Calculated band gap and surface energy for films with (11-20) faces that contain aluminium

The table below holds band gap and surface energy for 10 films with (11-20) faces that contain aluminium. All values were calculated with r2SCAN using the unnamed code.

```
crystal            crystal structure    film  band gap (eV)  surface energy (J/m²)
AlGa2AsP2(11-20)                P3m1   3.9 Å           2.23                    0.7
AlInCu2O4(11-20)               P-3m1   6.2 Å           0.72                    0.8
TiAl4(11-20)                    R-3m   7.3 Å           0.00                    1.3
AlNi(11-20)                     R-3m   8.2 Å           0.00                    1.9
Al3Cu2(11-20)                  P-3m1   6.1 Å           0.00                    1.1
Al6Cu3Ir(11-20)                 P3m1   4.1 Å           0.00                    1.5
Al6Ni2CuPt(11-20)               P3m1   4.1 Å           0.00                    1.6
TiTaAlC(11-20)                 P-3m1   6.2 Å           0.00                    2.7
Al3Ag(11-20)                   P-6m2  10.1 Å           0.00                    1.0
AlCu(11-20)                     R-3m   6.9 Å           0.00                    1.3
```

Where the surface energy is higher, the band gap is mostly smaller. The highest surface energy belongs to TiTaAlC(11-20) (2.7 J/m²) and the lowest to AlGa2AsP2(11-20) (0.7 J/m²).